Crystals that contain antimony: bulk modulus, elastic constant C13 and density

This report covers 14 crystals that contain antimony. Their bulk modulus, elastic constant C13 and density were obtained from SevenNet-0 calculations carried out with SevenNet.

| crystal | structure | bulk modulus (GPa) | C13 (GPa) | density (g/cm³) |
|---|---|---|---|---|
| Al2SbP | P-4m2 | 68.1 | 56.69 | 3.46 |
| GaSbO4 | P3_121 | 25.1 | 17.53 | 4.38 |
| NaSbSe2 | R-3m | 37.3 | 25.31 | 4.72 |
| KBa4Sb3O | I4/mcm | 19.1 | 14.75 | 4.80 |
| Ga2SbP | P-4m2 | 53.7 | 43.30 | 4.90 |
| In4SbAsP2 | P-42m | 44.3 | 34.95 | 5.04 |
| In2SbP | P-4m2 | 41.4 | 34.37 | 5.07 |
| Ni3Si5Sb | P3m1 | 109.9 | 88.27 | 5.52 |
| Ti6GaBSb | P-6 | 135.5 | 117.70 | 5.61 |
| LiLaSb2 | P4/nmm | 49.6 | 33.18 | 6.06 |
| BaSbO3 | R-3 | 128.1 | 93.69 | 6.49 |
| TiCrCo2Sb2 | R3m | 109.7 | 91.42 | 7.49 |
| Mn2NiCuBiSb | P-4m2 | 89.0 | 74.87 | 8.18 |
| ThSbSe | P4/nmm | 72.2 | 47.45 | 8.89 |

A higher elastic constant C13 is usually found in the crystals with a higher bulk modulus, although not in every case. The tendency does not hold for Ni3Si5Sb and TiCrCo2Sb2. The bulk modulus of Ni3Si5Sb is higher, 109.9 GPa compared with 109.7 GPa, but its elastic constant C13, 88.27 GPa, is lower than that of TiCrCo2Sb2, 91.42 GPa.